This page collects the static permittivity, electronic permittivity, band gap and lattice parameter a of 8 crystals with the zinc-blende structure, as calculated with PBE in Quantum ESPRESSO.

```
crystal  static relative permittivity  electronic relative permittivity  band gap (eV)   a (Å)
SiC                             10.38                             6.980            1.4  4.3792
LiCl                             4.71                             2.448            6.0  5.5187
MgS                              6.70                             4.064            3.4  5.6971
MgTe                             7.99                             5.551            2.3  6.5089
BN                               6.97                             4.606            4.5  3.6242
ScN                             13.43                             6.614            2.4  4.8870
TlI                              6.49                             3.441            2.7  7.9371
RbF                              4.05                             1.797            4.7  6.2818
```

In this set, SiC has the smallest band gap, at 1.4 eV, and LiCl the largest band gap, at 6.0 eV. On the whole, crystals with a larger band gap have a lower electronic permittivity, though the trend is not strict. One exception is BN against TlI: BN has the larger band gap (4.5 eV against 2.7 eV), yet its electronic permittivity is higher, at 4.606 compared with 3.441.